This table holds elastic constant C11 and refractive index for 14 crystals that contain lead. The calculations used PBE as implemented in VASP 6.6.1.

| crystal | C11 (GPa) | long-wavelength refractive index |
|---|---|---|
| Cs2PbCl6 (Fm-3m) | 12 | 1.72 |
| Cs2PbF6 (Fm-3m) | 18 | 1.46 |
| CdPbF4 (P4/mmm) | 108 | 1.78 |
| SnPbBi2O6 (R-3) | 117 | 2.41 |
| Ca3PbF8 (Pm-3m) | 136 | 1.59 |
| TaPbAsO6 (P312) | 225 | 2.22 |
| Sr2ZrPbO6 (P4/mmm) | 225 | 2.23 |
| HfTiPb2O6 (P4mm) | 243 | 2.50 |
| BaSn2PbO6 (P4/mmm) | 250 | 2.35 |
| PbAs2O6 (P-31m) | 252 | 2.13 |
| SrTi2PbO6 (I4mm) | 272 | 2.51 |
| ZrTiPb2O6 (P4/mmm) | 276 | 2.74 |
| PbZrO3 (cubic perovskite) | 295 | 2.61 |
| HfTiPb2O6 (Fm-3m) | 296 | 2.71 |

In most cases, the crystal with the higher refractive index also has the higher elastic constant C11. Compare SnPbBi2O6 and PbAs2O6. SnPbBi2O6 has a higher refractive index (2.41, against 2.13 for PbAs2O6), but a lower elastic constant C11 (117 GPa, against 252 GPa). Across the table, the refractive index ranges from 1.46 for Cs2PbF6 to 2.74 for ZrTiPb2O6.